# Minimum direct gap and effective hole mass of crystals of space group P2, calculated values

This entry collects the minimum direct gap and effective hole mass of 6 crystals of space group P2. The values are results of PBE calculations performed with CP2K. These calculations start from structures that had been relaxed with PBEsol. It should be understood that the mean atomic mass follows from the formula and is not a calculated result.

| crystal | mean atomic mass (u) | minimum direct gap (eV) | hole mass (mₑ) |
|---|---|---|---|
| MgZnW2O8 | 48.78 | 3.2 | 2.26 |
| MgHgW2O8 | 60.05 | 2.6 | 2.06 |
| LuScTa2O8 | 59.15 | 4.1 | 2.21 |
| YScTa2O8 | 51.98 | 4.3 | 2.64 |
| Zn2TeSe | 84.33 | 0.5 | 0.13 |
| MgCdW2O8 | 52.70 | 3.2 | 2.22 |

The minimum direct gap ranges from 0.5 eV for Zn2TeSe to 4.3 eV for YScTa2O8. Taken as a whole, the table shows a larger minimum direct gap for crystals whose effective hole mass is larger. The tendency does not hold for MgZnW2O8 and LuScTa2O8. With an effective hole mass of 2.26 mₑ, MgZnW2O8 lies above LuScTa2O8 at 2.21 mₑ, yet the minimum direct gap of MgZnW2O8 is smaller, with 3.2 eV against 4.1 eV.